For 13 crystals that contain oxygen, we calculated the longitudinal speed of sound, Debye temperature and bulk modulus with PET-OMAD-S, running UPET. Here is what came out.

```
crystal    structure  longitudinal speed of sound (km/s)  elastic Debye temperature (K)  bulk modulus (GPa)
RbTcO4        I4_1/a                                 2.9                            189                  20
CaWO4         I4_1/a                                 4.4                            305                  82
SrCd3O4        Pm-3m                                 5.2                            383                 124
Y2Ge2O7         C2/m                                 6.3                            433                 125
ScTaO4          C2/c                                 5.8                            445                 162
ScTaO4          P2/c                                 6.2                            472                 176
ZrGeO4         I-4m2                                 7.0                            475                 178
TiO2        I4_1/amd                                 8.2                            556                 190
Sr2CaV2O7       Amm2                                 7.3                            589                 161
Mg2TiSnO6         R3                                 7.3                            604                 154
SnSiO4        I4_1md                                 7.7                            630                 212
LiNbO3        P4/mbm                                 7.9                            683                 146
Na2MoSiO6        R-3                                 8.9                            827                 183
```

Where the longitudinal speed of sound is higher, the Debye temperature is usually higher too. Compare TiO2 with Mg2TiSnO6. The longitudinal speed of sound is higher for TiO2 (8.2 km/s against 7.3 km/s), but the Debye temperature of TiO2 is lower (556 K against 604 K). Of the crystals in the table, Na2MoSiO6 has the highest longitudinal speed of sound, at 8.9 km/s, and RbTcO4 the lowest, at 2.9 km/s.